## Computed ionisation energy and minimum direct gap of films that contain tellurium

The table lists the ionisation energy and minimum direct gap of 12 films that contain tellurium, which we calculate with PW91 in GPAW. The structures come from a prior relaxation with PBEsol.

| crystal | crystal structure | film | ionisation energy (eV) | minimum direct gap (eV) |
|---|---|---|---|---|
| GeTe2O6(010) | P2_1/c | 13.8 Å | 6.8 | 2.56 |
| Si2Te3O10(001) | – | 9 Å, Si at the surface | 6.4 | 3.38 |
| Cs2TeI6(111) | Fm-3m | 20.1 Å | 5.7 | 1.31 |
| TeO2(001) | – | 9 Å, Te at the surface | 5.3 | 2.65 |
| BeTe(110) | – | 12 Å, Te at the surface | 5.3 | 2.22 |
| TaBiTe4(100) | Pmn2_1 | 3.9 Å | 5.3 | 1.90 |
| Zn6Te5Se(100) | C2 | 12.7 Å | 5.2 | 1.68 |
| Be3Te2S(110) | – | 12 Å, S at the surface | 5.1 | 1.86 |
| Sc2GeTe3Se(100) | Imm2 | 11.4 Å | 4.8 | 0.84 |
| Be3Te2O(110) | – | 12 Å, O at the surface | 4.6 | 0.68 |
| GeTe(11-20) | R3m | 4.2 Å | 4.5 | 0.64 |
| PbTe(001) | rock salt | 16.1 Å | 4.4 | 0.86 |

In most cases a higher ionisation energy comes with a larger minimum direct gap. A comparison of Cs2TeI6(111) and TeO2(001) runs against this tendency. Cs2TeI6(111) has the higher ionisation energy of the two (5.7 eV against 5.3 eV), while its minimum direct gap (1.31 eV) is smaller than that of TeO2(001) (2.65 eV). Another exception concerns Be3Te2O(110) and PbTe(001). The ionisation energy of Be3Te2O(110) reaches 4.6 eV, while that of PbTe(001) is 4.4 eV, but the minimum direct gap of Be3Te2O(110) is smaller at 0.68 eV compared with 0.86 eV for PbTe(001). Averaging over the 4 crystals that contain oxygen, we obtain a minimum direct gap of 2.32 eV. The remaining crystals average 1.41 eV. Among the crystals, Si2Te3O10(001) reaches the largest minimum direct gap with 3.38 eV, while GeTe(11-20) shows the smallest minimum direct gap with 0.64 eV.